For 10 crystals that contain indium, I calculated volume per atom and density with PBEsol in VASP, and the table collects them. Mean atomic masses are taken from the formulas rather than calculated.

```
crystal             volume per atom (Å³)  mean atomic mass (u)  density (g/cm³)
AgInTe2 (I-42d)                     33.0                   119             6.01
GaIn7As8 (F-43m)                    27.5                    92             5.56
InTl (R-3m)                         27.0                   160             9.81
In3Sb (Cu3Au type)                  26.7                   117             7.25
Ta3In2Se6 (P-6m2)                   23.5                   113             8.00
Ga15InAs16 (I-43m)                  23.0                    74             5.33
Ga3InP4 (P-43m)                     21.4                    56             4.35
Sr2NbInO6 (Fm-3m)                   13.6                    48             5.87
GaIn3N4 (I-43m)                     12.3                    59             7.96
InSbH6 (Amm2)                       10.8                    30             4.68
```

There is a tendency for mean atomic mass and volume per atom to rise together: where the mean atomic mass is higher, the volume per atom is usually larger too. An exception shows up with In3Sb, whose mean atomic mass of 117 u is higher than that of GaIn7As8 (92 u). Its volume per atom, 26.7 Å³, is nonetheless smaller than the 27.5 Å³ of GaIn7As8. For InSbH6 the volume per atom is 10.8 Å³, the smallest in the set, whereas AgInTe2 reaches 33.0 Å³, the largest.